### Films that contain nickel: work function and density of states near the Fermi level

All values below are calculated results, not measurements: work function and density of states near the Fermi level of 9 films that contain nickel, obtained with LDA using SIESTA 5.4.2. All calculations use structures relaxed previously with r2SCAN.

| crystal | crystal structure | film | work function (eV) | DOS within 0.2 eV of the Fermi level (states/eV per atom) |
|---|---|---|---|---|
| NiSi(010) | Pmmn | 6.6 Å | 4.808 | 0.352 |
| Ni2Si(111) | antifluorite | 15.2 Å | 4.535 | 0.608 |
| NiSbS(001) | P2_13 | 8.8 Å | 4.793 | 0.474 |
| ZnNi(110) | P4/mmm | 7.5 Å | 4.506 | 0.524 |
| Ni2SiGe(010) | Pmc2_1 | 11.3 Å | 4.418 | 0.487 |
| KNi2Se2(101) | I4/mmm | 11.1 Å | 4.160 | 1.120 |
| AlNiCu(110) | I4mm | 4.1 Å | 4.725 | 0.536 |
| NiPdSi2(110) | Pmm2 | 9.1 Å | 4.892 | 0.261 |
| NiH(110) | rock salt | 11.7 Å | 4.353 | 0.538 |

In most cases, the crystal with the larger work function has the lower density of states near the Fermi level. Compare Ni2Si(111) with Ni2SiGe(010): work function 4.535 eV against 4.418 eV, so Ni2Si(111) has the larger work function. Its density of states near the Fermi level, 0.608 states/eV per atom, is still higher than the 0.487 states/eV per atom of Ni2SiGe(010). The work function of NiPdSi2(110) is the largest in the set (4.892 eV), and that of KNi2Se2(101) is the smallest (4.160 eV).